Listed below are 10 crystals with the fcc structure together with their shear modulus, lattice parameter a and elastic constant C11, as obtained from calculations with SevenNet-0 in SevenNet.

```
crystal  shear modulus (GPa)  a (Å)  C11 (GPa)
Zr                       1.8  4.545         99
Au                       8.0  4.171        144
Ag                      15.8  4.167        104
Pd                      44.5  3.955        192
Ir                      64.7  3.878        372
Ru                      13.2  3.821        295
Cu                      37.9  3.613        176
Co                      56.4  3.522        169
Ni                      83.4  3.505        292
Fe                      54.0  3.494         48
```

Of all crystals listed, Ni shows the highest shear modulus (83.4 GPa). At the other end of the range stands Zr, with 1.8 GPa. The lattice parameter a and the shear modulus show a broad tendency to run in opposite directions. Crystals with a larger lattice parameter a mostly have a lower shear modulus. The trend does not hold for all pairs. The lattice parameter a of Pd is larger than that of Ru (3.955 Å against 3.821 Å), but its shear modulus is higher (44.5 GPa against 13.2 GPa).